The following 10 crystals of three elements are listed with their minimum direct gaps, as calculated with PW91 in the program FLEUR MaX-R8.1. The crystal structures had been relaxed with PBE before these calculations. The mean atomic mass follows from the formula alone and does not come from the calculations.

| crystal | mean atomic mass (u) | minimum direct gap (eV) |
|---|---|---|
| Li4HN (I4_1/a) | 7.13 | 2.39 |
| YAlO3 (cubic perovskite) | 32.78 | 3.46 |
| Sr2HN (R-3m) | 47.56 | 1.81 |
| CsRbH2 (R-3m) | 55.10 | 2.58 |
| HfSn3O8 (R-3) | 55.22 | 1.81 |
| Tl2SiF6 (Fm-3m) | 61.20 | 5.03 |
| HfTiC2 (R3m) | 62.59 | 0.36 |
| Y3C2I (P-3m1) | 69.61 | 0.35 |
| Cs2PdCl4 (P4/mmm) | 73.43 | 1.68 |
| Cs2PbCl6 (Fm-3m) | 76.19 | 1.39 |

As a rule, a higher mean atomic mass goes with a smaller minimum direct gap, though the pattern is not strict. The trend does not hold everywhere. Compared with Li4HN, Tl2SiF6 has a higher mean atomic mass (61.20 u against 7.13 u), but its minimum direct gap is larger (5.03 eV against 2.39 eV).